The data set contains 14 sheets that contain magnesium. For each, the electron affinity, ionisation energy and band gap were calculated with PBE, using GPAW 26.7.0. Before the present calculations, each structure was relaxed with PBEsol.

| crystal | electron affinity (eV) | ionisation energy (eV) | band gap (eV) |
|---|---|---|---|
| MgO | 1.566 | 4.8 | 3.195 |
| MgTiO3 | 1.599 | 5.2 | 3.559 |
| CaMgCl4 | 2.577 | 8.2 | 5.597 |
| MgZnCl4 | 2.886 | 7.8 | 4.938 |
| MgZnBr4 | 3.274 | 7.2 | 3.887 |
| MgAl2Se4 | 3.317 | 4.7 | 1.363 |
| MgCdBr4 | 3.479 | 7.2 | 3.713 |
| MgCdCl4 | 3.510 | 7.9 | 4.390 |
| MgBi2Se4 | 3.868 | 4.9 | 1.010 |
| MgMnBr4 | 3.916 | 5.9 | 1.956 |
| MgSc2Se4 | 4.200 | 5.7 | 1.465 |
| MgIn2Se4 | 4.232 | 5.1 | 0.828 |
| MgHgCl4 | 4.569 | 7.5 | 2.978 |
| MgHgBr4 | 4.573 | 6.9 | 2.298 |

- In general, a larger band gap is accompanied by a higher ionisation energy, with some exceptions.
- MgO and MgSc2Se4 run against the tendency: with a band gap of 3.195 eV against 1.465 eV, MgO has the larger band gap, whereas its ionisation energy, 4.8 eV against 5.7 eV, is lower.
- MgTiO3 and MgHgBr4 also do not follow the tendency. The band gap of MgTiO3 is 3.559 eV and that of MgHgBr4 is 2.298 eV, so MgTiO3 has the larger band gap. Its ionisation energy, however, is 5.2 eV, which is lower than the 6.9 eV of MgHgBr4.